### Computed mean nearest-neighbour distance, density of states near the Fermi level and formation energy for a set of crystals of three elements

What follows is a table of mean nearest-neighbour distance, density of states near the Fermi level and formation energy for 8 crystals of three elements, computed with the unnamed code at the r2SCAN level. Unlike the other columns, the mean atomic mass is not calculated in these runs. It is derived from the formula alone.

```
crystal   structure  mean atomic mass (u)  mean nearest-neighbour distance (Å)  DOS within 0.2 eV of the Fermi level (states/eV per atom)  formation energy (eV/atom)
GaIn3P4       I-43m                 67.26                               2.5270                                                      0.296                        0.13
Ga8AuSb        C222                 87.65                               2.6292                                                      0.297                        0.02
LiSnP        P4/nmm                 52.21                               2.4794                                                      0.428                       -0.10
InAuSn         R-3m                143.50                               2.8457                                                      0.339                       -0.19
W3Mo2N5       P-6m2                 81.35                               2.1656                                                      0.565                       -0.27
Al3CuRu2     P4/mmm                 57.77                               2.5454                                                      0.315                       -0.64
CdCuO2         P3m1                 51.99                               2.0105                                                      0.833                       -0.73
Sc3CuO        Pm-3m                 42.88                               2.3399                                                      0.968                       -1.39
```

Among the crystals listed, the highest formation energy belongs to GaIn3P4 (0.13 eV/atom) and the lowest formation energy to Sc3CuO (-1.39 eV/atom). Looking at the formation energy and the density of states near the Fermi level side by side, one tends to fall as the other rises: a higher formation energy mostly comes with a lower density of states near the Fermi level. An example that runs the other way is LiSnP, whose formation energy of -0.10 eV/atom is higher than the -0.64 eV/atom of Al3CuRu2, while its density of states near the Fermi level, 0.428 states/eV per atom, is higher than the 0.315 states/eV per atom found for Al3CuRu2.